## Table of refractive index and effective hole mass for crystals that contain oxygen

In the table, 14 crystals that contain oxygen are listed together with their refractive index and effective hole mass, obtained from PBEsol calculations performed in Quantum ESPRESSO. Mean atomic masses were derived from the formulas and are not outputs of the calculations.

```
crystal           long-wavelength refractive index  hole mass (mₑ)  mean atomic mass (u)
LaCuSeO (P4/nmm)                             2.900             0.5                  74.4
PbTiO3 (Amm2)                                2.736             0.5                  60.6
Nb2O5 (C2/m)                                 2.295             1.9                  38.0
ZrHfO4 (Pc)                                  2.289             1.9                  55.6
Ba2LaTaO6 (R-3)                              2.174             1.5                  69.1
SrBi2O6 (P-31m)                              2.132             3.6                  66.8
TiO2 (Pnma)                                  2.079             2.8                  26.6
In2Ge2O7 (C2/m)                              1.986             1.3                  44.3
CO2 (P4_12_12)                               1.817             1.4                  14.7
Na2MoO4 (spinel)                             1.715             6.6                  29.4
CsSbP2O8 (P-3)                               1.689             2.4                  37.1
LiBO2 (P2_1/c)                               1.623             2.1                  12.4
SiO2 (Ama2)                                  1.491             4.4                  20.0
SiO2 (C2)                                    1.435             3.6                  20.0
```

The refractive indices range from 1.435 for SiO2 (C2) to 2.900 for LaCuSeO. The refractive indices roughly follow the mean atomic masses, with the higher refractive indices found mostly among the crystals of higher mean atomic mass. Compare SrBi2O6 and Nb2O5: the mean atomic mass is higher for SrBi2O6 (66.8 u against 38.0 u), whereas the refractive index of SrBi2O6 is lower (2.132 against 2.295). This does not follow the tendency. Ba2LaTaO6 and PbTiO3 likewise depart from the tendency. The mean atomic mass of Ba2LaTaO6 is higher (69.1 u versus 60.6 u), but its refractive index of 2.174 is lower than the 2.736 obtained for PbTiO3.